**Calculated Young's modulus, bulk modulus and minimum optical phonon frequency for a set of crystals of space group Imm2**

Listed below are 17 crystals of space group Imm2 together with their Young's modulus, bulk modulus and minimum optical phonon frequency. These quantities were computed with PET-OMat-S, and the calculations were run in UPET 0.3.1.

| crystal | Young's modulus (GPa) | bulk modulus (GPa) | min. optical phonon at Γ (cm⁻¹) |
|---|---|---|---|
| AlWN2 | 351.3 | 270.8 | 196.9 |
| Co3NiCu | 219.3 | 181.8 | 113.6 |
| Si9C | 162.3 | 97.0 | 118.2 |
| Al5As3P2 | 105.6 | 72.5 | 78.8 |
| GePb5C4 | 103.3 | 67.3 | 43.2 |
| Al5As4P | 102.7 | 70.2 | 76.6 |
| Ga2InSbN2 | 98.5 | 77.0 | 60.4 |
| NiPtRuSi6 | 96.8 | 151.7 | 84.8 |
| Ge2Sn3C | 82.3 | 56.9 | 55.7 |
| In7AsP6 | 77.3 | 56.5 | 40.7 |
| TiWO4 | 67.8 | 113.6 | 109.4 |
| Eu2MnCrSb4 | 59.6 | 22.8 | 23.9 |
| Al2GaIn2Sb5 | 58.2 | 42.4 | 37.9 |
| Ga2In3Sb4As | 55.0 | 40.6 | 33.4 |
| Mg4CdSe4S | 42.7 | 46.5 | 42.3 |
| NaCdAu2Ge2 | 38.9 | 45.9 | 35.1 |
| Li2GeSe3 | 28.8 | 28.3 | 51.1 |

Of all the entries, AlWN2 shows the highest minimum optical phonon frequency (196.9 cm⁻¹), while Eu2MnCrSb4 shows the lowest minimum optical phonon frequency (23.9 cm⁻¹). As a rule, though with some deviations, the crystals whose bulk modulus is higher are also those whose minimum optical phonon frequency is higher. In7AsP6 and Li2GeSe3 do not follow the tendency. The bulk modulus is 56.5 GPa for In7AsP6 and 28.3 GPa for Li2GeSe3, so higher for In7AsP6, while the minimum optical phonon frequency of In7AsP6 (40.7 cm⁻¹) is lower than that of Li2GeSe3 (51.1 cm⁻¹). Among the crystals in the table, 4 contain antimony. Their mean minimum optical phonon frequency is 38.9 cm⁻¹, compared with 80.5 cm⁻¹ for the remainder.